**Calculated volume per atom, maximum zone-centre phonon frequency without LO shift and elastic constant C11 of crystals of three elements**

For 17 crystals of three elements, the volume per atom, maximum zone-centre phonon frequency without LO shift and elastic constant C11 were calculated with PET-OMat-S in UPET 0.3.1. The results are given in the following table.

| crystal | structure | volume per atom (Å³) | max. phonon at Γ, no LO shift (cm⁻¹) | C11 (GPa) |
|---|---|---|---|---|
| Rb3BrCl2 | P-6m2 | 39.4 | 147.65 | 19.8 |
| InBiTe2 | R-3m | 35.0 | 100.43 | 44.8 |
| CaSn2Pb | P4/mmm | 28.3 | 161.71 | 62.2 |
| YSn2Pb | P4/mmm | 27.3 | 131.54 | 67.3 |
| TaSbS8 | P422 | 21.7 | 410.36 | 108.2 |
| Ag2AuBi | F-43m | 21.2 | 85.15 | 60.2 |
| AlGa2P3 | P3m1 | 20.9 | 430.82 | 150.7 |
| Al6CoCu | P-6m2 | 14.9 | 370.23 | 131.9 |
| ZrAg3B2 | P6/mmm | 14.7 | 507.96 | 183.2 |
| Co3Pd2Pt2 | I4/mmm | 13.6 | 229.22 | 333.9 |
| NbSiC2 | P-4m2 | 12.5 | 700.49 | 295.5 |
| Ni3Cu7Ag2 | P-4m2 | 12.5 | 246.24 | 176.4 |
| Si2SnC3 | I-4m2 | 12.2 | 763.57 | 387.4 |
| Fe2Co3Ni2 | I4mm | 11.1 | 297.01 | 311.9 |
| HfW4C5 | R-3m | 10.9 | 677.97 | 464.6 |
| MnCo6Ni5 | P3m1 | 10.8 | 290.37 | 300.4 |
| Mn2Fe3Co | P3m1 | 10.3 | 281.46 | 336.1 |

As a rule, though not without exceptions, the crystals with the higher elastic constant C11 are also those with the higher maximum zone-centre phonon frequency without LO shift. The tendency is not followed by Co3Pd2Pt2 and TaSbS8. Here Co3Pd2Pt2 has the higher elastic constant C11, 333.9 GPa compared with 108.2 GPa, while its maximum zone-centre phonon frequency without LO shift of 229.22 cm⁻¹ is lower than the value of 410.36 cm⁻¹ for TaSbS8.

The results for Mn2Fe3Co and AlGa2P3 do not follow the tendency either. Mn2Fe3Co shows the higher elastic constant C11 of the two (336.1 GPa compared with 150.7 GPa), whereas its maximum zone-centre phonon frequency without LO shift, at 281.46 cm⁻¹, is lower than the value of 430.82 cm⁻¹ obtained for AlGa2P3. The 3 crystals that contain carbon have a mean maximum zone-centre phonon frequency without LO shift of 714.01 cm⁻¹, compared with 263.58 cm⁻¹ for the remaining crystals.